# Worked example: surface energy and mean nearest-neighbour distance of films that contain mercury

Consider 14 films that contain mercury. For each of them, surface energy and mean nearest-neighbour distance were calculated with MACE-MPA-0, using MACE, and the results are collected in the table.

\begin{tabular}{lrrrr}
\hline
crystal & crystal structure & film & surface energy (J/m²) & mean nearest-neighbour distance (Å) \\
\hline
HgGeSb2(11-20) & R3m & 6.7 Å & 0.19 & 2.68 \\
ZnCdHgTe3(010) & Imm2 & 6.9 Å & 0.16 & 2.74 \\
Cd2HgTe2Se(100) & I-4m2 & 4.6 Å & 0.13 & 2.72 \\
Zn2CdHg3Se3S3(10-10) & P31m & 6.2 Å & 0.20 & 2.44 \\
Hg2TeSe(11-20) & P3m1 & 6.9 Å & 0.08 & 2.71 \\
HgSbTe2(11-20) & P-6m2 & 5.2 Å & 0.05 & 2.86 \\
Zn3CdHg2Se6(010) & Cm & 19.0 Å & 0.15 & 2.53 \\
MgCd3HgTe5(100) & Imm2 & 9.4 Å & 0.17 & 2.81 \\
HgTe(10-10) & wurtzite & 4.0 Å & 0.08 & 2.81 \\
Mg3HgSe2S2(11-20) & P3m1 & 4.1 Å & 0.23 & 2.53 \\
MgHgS2(010) & Cm & 4.1 Å & 0.26 & 2.42 \\
CdHg4S5(100) & I-4m2 & 4.2 Å & 0.14 & 2.50 \\
ZnHg2SeS2(11-20) & P3m1 & 6.2 Å & 0.16 & 2.47 \\
ZrHgS3(11-20) & R-3c & 6.6 Å & 0.24 & 2.45 \\
\hline
\end{tabular}

Mean nearest-neighbour distance and surface energy tend to move in opposite directions here, a larger mean nearest-neighbour distance mostly coming with a lower surface energy. Against the tendency, MgCd3HgTe5(100) combines a larger mean nearest-neighbour distance than CdHg4S5(100) (2.81 Å against 2.50 Å) with a surface energy that is higher (0.17 J/m² against 0.14 J/m²). At the top of the range stands HgSbTe2(11-20), with a mean nearest-neighbour distance of 2.86 Å. At the bottom stands MgHgS2(010), with 2.42 Å.